## Data: minimum optical phonon frequency and volume per atom of crystals with the Heusler structure that contain palladium

The following 6 crystals with the Heusler structure that contain palladium are listed with their minimum optical phonon frequency and volume per atom, as calculated in UPET with PET-OMat-S.

```
crystal  min. optical phonon at Γ (cm⁻¹)  volume per atom (Å³)
MnAlPd2                           112.73                14.732
VPd2Pb                             77.70                17.576
Li2CdPd                            86.18                15.409
Sc2ZnPd                            65.92                18.514
MnPd2Sb                            88.33                16.904
AuPd2Ge                           102.54                16.262
```

The largest volume per atom belongs to Sc2ZnPd, at 18.514 Å³. The smallest belongs to MnAlPd2, at 14.732 Å³. In most cases, the larger the volume per atom, the lower the minimum optical phonon frequency. One exception: MnPd2Sb, with volume per atom 16.904 Å³, has a minimum optical phonon frequency of 88.33 cm⁻¹, while Li2CdPd, with volume per atom 15.409 Å³, has 86.18 cm⁻¹. So MnPd2Sb has the larger volume per atom but its minimum optical phonon frequency is higher.